This table holds maximum gap near the Fermi level, substitution energy and distance to the site's neighbours of 7 point defects in crystals that contain magnesium, each computed with r2SCAN+D3(BJ) using the unnamed code.

| crystal | crystal structure | defect | max. gap near the Fermi level (eV) | substitution energy (eV) | mean distance to neighbours (Å) |
|---|---|---|---|---|---|
| MgZnCdO3 | P3m1 | N-doped, cell of 36 atoms | 0.6 | 5.05 | 2.11 |
| MgTa2O6 | Pmn2_1 | N-doped, cell of 36 atoms | 1.5 | 5.27 | 2.01 |
| MgInAg2F7 | Imma | Hg-doped, cell of 44 atoms | 1.7 | 5.14 | 2.31 |
| MgRhF6 | R-3 | Sb-doped, cell of 32 atoms | 2.1 | -4.73 | 1.89 |
| Mg4CdO5 | I4/m | B-doped, cell of 40 atoms | 2.5 | 1.10 | 2.00 |
| Mg3Zn2O5 | R-3m | Bi-doped, cell of 70 atoms | 2.7 | 5.28 | 2.31 |
| Mg2SiSnO6 | R3 | B-doped, cell of 40 atoms | 3.8 | 4.60 | 2.17 |

The distance to the site's neighbours and the substitution energy tend to rise together, with some exceptions. Not every pair follows this. For B-doped Mg2SiSnO6 the distance to the site's neighbours is 2.17 Å, for N-doped MgTa2O6 it is 2.01 Å, yet the substitution energy of B-doped Mg2SiSnO6, at 4.60 eV, is lower than the 5.27 eV of N-doped MgTa2O6. The distance to the site's neighbours of N-doped MgTa2O6 is 2.01 Å, that of B-doped Mg4CdO5 is 2.00 Å, nearly the same. The substitution energy is 5.27 eV for N-doped MgTa2O6 but 1.10 eV for B-doped Mg4CdO5.